## Films that contain magnesium: mean nearest-neighbour distance, ionisation energy and band gap

This table lists the mean nearest-neighbour distance, ionisation energy and band gap of 10 films that contain magnesium, calculated with PBE in VASP 6.6.1.

| crystal | crystal structure | film | mean nearest-neighbour distance (Å) | ionisation energy (eV) | band gap (eV) |
|---|---|---|---|---|---|
| MgSiO3(001) | C2/m | 22.2 Å | 1.7079 | 6.02 | 2.682 |
| Mg4TeSe3(11-20) | R3m | 10.8 Å | 2.5770 | 5.67 | 2.162 |
| MgGeO3(001) | C2/c | 10.3 Å | 1.8061 | 6.62 | 2.141 |
| Mg2BeCd2Te5(11-20) | R3m | 9.0 Å | 2.6832 | 5.54 | 1.932 |
| Mg2AsI(11-20) | R3m | 4.5 Å | 2.5830 | 5.24 | 1.894 |
| MgSiN2(11-20) | P3m1 | 6.2 Å | 1.7693 | 4.96 | 1.824 |
| Mg4ZnO5(001) | Immm | 15.1 Å | 2.0791 | 4.63 | 1.774 |
| Mg3ZnO4(11-20) | R-3m | 7.6 Å | 2.0509 | 4.65 | 1.272 |
| MgZnO2(11-20) | R-3m | 9.1 Å | 2.0528 | 4.87 | 1.059 |
| MgZnS2(001) | – | 10 Å, Zn at the surface | 2.4882 | 5.65 | 0.382 |

A higher ionisation energy goes, for most of the crystals, with a larger band gap. The tendency does not hold for MgZnS2(001) and MgSiN2(11-20). Although the ionisation energy of MgZnS2(001) is higher (5.65 eV compared with 4.96 eV), its band gap, 0.382 eV, is smaller than that of MgSiN2(11-20), 1.824 eV. Mg4TeSe3(11-20) and MgZnS2(001) have nearly the same ionisation energy (5.67 eV and 5.65 eV) but clearly different values of the band gap (2.162 eV and 0.382 eV).